### Volume per atom, formation energy and shear modulus of crystals of space group P-42_1m

The following table covers 7 crystals of space group P-42_1m. Their volume per atom, formation energy and shear modulus are not measured values but results of PBE calculations that I carried out with the unnamed code.

<table>
<tr><th>crystal</th><th>volume per atom (Å³)</th><th>formation energy (eV/atom)</th><th>shear modulus (GPa)</th></tr>
<tr><td>SiGeO4</td><td>8.866</td><td>−2.065</td><td>157</td></tr>
<tr><td>SnSiO4</td><td>10.182</td><td>−1.990</td><td>122</td></tr>
<tr><td>AlGaSeO6</td><td>9.647</td><td>−1.495</td><td>112</td></tr>
<tr><td>AlGaWO6</td><td>10.317</td><td>−2.244</td><td>112</td></tr>
<tr><td>AlGaTeO6</td><td>10.400</td><td>−1.761</td><td>111</td></tr>
<tr><td>TiRuO4</td><td>10.661</td><td>−1.966</td><td>96</td></tr>
<tr><td>TiNbO4</td><td>11.396</td><td>−2.772</td><td>94</td></tr>
</table>

At 157 GPa, the shear modulus of SiGeO4 is the highest in the set. The lowest shear modulus belongs to TiNbO4, with 94 GPa. Crystals with a larger volume per atom mostly have a lower shear modulus. Compared with AlGaSeO6, SnSiO4 has a larger volume per atom, 10.182 Å³ against 9.647 Å³. Its shear modulus, however, is higher: 122 GPa for SnSiO4 and 112 GPa for AlGaSeO6.